We calculated the lattice parameter a, elastic constant C11 and basal-plane product of resistivity and mean free path of 6 crystals of space group I4/mmm that contain ruthenium with PBEsol, using VASP 6.6.1, and collect the results in the table below.

```json
[
  {"crystal": "NiCu2Ru", "a (Å)": 3.59, "C11 (GPa)": 258.68, "basal-plane product of resistivity and mean free path (×10⁻¹⁶ Ω m²)": 10.47},
  {"crystal": "LaRu2As2", "a (Å)": 4.18, "C11 (GPa)": 251.29, "basal-plane product of resistivity and mean free path (×10⁻¹⁶ Ω m²)": 31.47},
  {"crystal": "LaRu2Si2", "a (Å)": 4.20, "C11 (GPa)": 254.41, "basal-plane product of resistivity and mean free path (×10⁻¹⁶ Ω m²)": 23.34},
  {"crystal": "Nb2Ru", "a (Å)": 3.18, "C11 (GPa)": 302.10, "basal-plane product of resistivity and mean free path (×10⁻¹⁶ Ω m²)": 7.68},
  {"crystal": "LuRu2Si2", "a (Å)": 4.11, "C11 (GPa)": 272.87, "basal-plane product of resistivity and mean free path (×10⁻¹⁶ Ω m²)": 14.93},
  {"crystal": "PtRhRu2", "a (Å)": 3.78, "C11 (GPa)": 524.91, "basal-plane product of resistivity and mean free path (×10⁻¹⁶ Ω m²)": 3.92}
]
```

With an elastic constant C11 of 524.91 GPa, PtRhRu2 stands at the upper end of the range, while LaRu2As2, at 251.29 GPa, marks the lower end. For the majority of entries, a crystal whose basal-plane product of resistivity and mean free path is larger than that of another has a lower elastic constant C11. For LuRu2Si2 and NiCu2Ru the trend is reversed: LuRu2Si2 has the larger basal-plane product of resistivity and mean free path of the two (14.93 ×10⁻¹⁶ Ω m² against 10.47 ×10⁻¹⁶ Ω m²), while its elastic constant C11 is higher (272.87 GPa against 258.68 GPa).